# Calculated values: maximum gap near the Fermi level and maximum atomic spin moment of point defects in crystals that contain sodium

We calculated the maximum gap near the Fermi level and maximum atomic spin moment of 7 point defects in crystals that contain sodium with SCAN in VASP. The table collects the results. Before the calculations, each structure was relaxed with PBE.

| crystal | crystal structure | defect | max. gap near the Fermi level (eV) | max. spin moment of an atom (μB) |
|---|---|---|---|---|
| NaCrO2 | C2/m | Sr-doped, cell of 32 atoms | 2.59 | 2.9 |
| Na2CuAgO4 | P-1 | N-doped, cell of 24 atoms | 0.94 | 0.7 |
| Cs2NaYF6 | Fm-3m | 16.7% S | 4.06 | 0.6 |
| Na3ICl2 | P-3m1 | Te-doped, cell of 24 atoms | 2.23 | 0.4 |
| Na2TaNbO6 | R-3 | Na-on-Nb antisite, cell of 40 atoms | 2.21 | 0.4 |
| Na2SeO4 | Fddd | Na interstitial, cell of 29 atoms | 1.48 | 0.3 |
| NaLiBrCl | R3m | Br vacancy, cell of 27 atoms | 3.87 | 0.0 |

In this set, the maximum gap near the Fermi level does not follow the maximum atomic spin moment in any clear way. Cs2NaYF6 with 16.7% S has the largest maximum gap near the Fermi level in the table (4.06 eV), and N-doped Na2CuAgO4 has the smallest maximum gap near the Fermi level (0.94 eV).